Computed values of transverse speed of sound, lattice parameter a and elastic constant C44 for crystals with the rock-salt structure

For this report, the transverse speed of sound, lattice parameter a and elastic constant C44 of 10 crystals with the rock-salt structure were calculated with r2SCAN using the unnamed plane-wave code, and the results are collected in the following table.

```
crystal  transverse speed of sound (km/s)  a (Å)  C44 (GPa)
LaBi                                  2.0  6.662       19.9
YSb                                   2.6  6.210       28.7
PbSe                                  1.9  6.178       18.3
SnSe                                  2.3  6.015       19.6
ScSb                                  2.7  5.883       29.1
YAs                                   3.2  5.825       45.3
AgBr                                  1.3  5.785        7.5
ScAs                                  3.6  5.474       49.8
MgSe                                  3.3  5.472       48.5
ScN                                   6.3  4.498      180.1
```

In most cases, the crystals with a higher elastic constant C44 are also the ones whose transverse speed of sound is higher, so the two properties tend to rise together. One exception can be seen when comparing LaBi with SnSe. Although LaBi has the higher elastic constant C44 (19.9 GPa against 19.6 GPa), its transverse speed of sound of 2.0 km/s is lower than that of SnSe, which is 2.3 km/s. Of all the crystals in the table, ScN has the highest elastic constant C44 at 180.1 GPa, while AgBr has the lowest elastic constant C44 at 7.5 GPa. A mean elastic constant C44 of 86.3 GPa is found for the 3 crystals that contain scandium, against 26.8 GPa for all the others.